Mean nearest-neighbour distance and maximum zone-centre phonon frequency without LO shift of crystals that contain oxygen

For 8 crystals that contain oxygen, the mean nearest-neighbour distance and maximum zone-centre phonon frequency without LO shift were calculated with CHGNet 0.3.0 using the chgnet package, and the results are given below.

| crystal | structure | mean nearest-neighbour distance (Å) | max. phonon at Γ, no LO shift (cm⁻¹) |
|---|---|---|---|
| TaVP2O10 | Amm2 | 1.65 | 1212 |
| ZrWO5 | I4mm | 1.90 | 967 |
| Hf2TiMoO8 | P-42m | 1.98 | 703 |
| CaHfO3 | cubic perovskite | 2.22 | 664 |
| LiNb2O5 | Pnma | 1.90 | 636 |
| LaLu2FeO6 | Amm2 | 2.14 | 563 |
| CaZrSeO2 | Amm2 | 2.34 | 511 |
| CdCuO2 | P4/mmm | 2.27 | 451 |

Maximum zone-centre phonon frequency without LO shift and mean nearest-neighbour distance tended to move in opposite directions: where the maximum zone-centre phonon frequency without LO shift was higher, the mean nearest-neighbour distance was mostly smaller. Against this tendency, the mean nearest-neighbour distance of Hf2TiMoO8 (1.98 Å) was larger than that of LiNb2O5 (1.90 Å), even though its maximum zone-centre phonon frequency without LO shift was higher (703 cm⁻¹ against 636 cm⁻¹). The calculated maximum zone-centre phonon frequency without LO shift was highest for TaVP2O10 (1212 cm⁻¹) and lowest for CdCuO2 (451 cm⁻¹). Some of these crystals exist only on paper, and calculations of this kind did not establish whether all of them can be made.